**Results for crystals of the CdI2 type: basal-plane product of resistivity and mean free path, elastic constant C44 and basal-plane Drude plasma energy**

The table lists 6 crystals of the CdI2 type with their basal-plane product of resistivity and mean free path, elastic constant C44 and basal-plane Drude plasma energy. All values were calculated with PBE+D3(BJ) in VASP 6.6.1.

```
crystal  basal-plane product of resistivity and mean free path (×10⁻¹⁶ Ω m²)  C44 (GPa)  basal-plane Drude plasma energy (eV)
PtSe2                                                                  26.62         45                                  3.09
TiTe2                                                                  15.94         28                                  3.94
VS2                                                                     9.89         27                                  4.42
NbS2                                                                   10.16         24                                  5.21
TaSe2                                                                  11.28         22                                  5.23
TaS2                                                                    9.65         22                                  5.67
```

Crystals with a higher basal-plane Drude plasma energy mostly have a lower elastic constant C44. The 3 crystals that contain sulfur have a mean elastic constant C44 of 24 GPa. The others have a mean of 32 GPa. Consider the series VS2 27 GPa, NbS2 24 GPa, TaS2 22 GPa. One element moves down its group, and the elastic constant C44 goes down each time.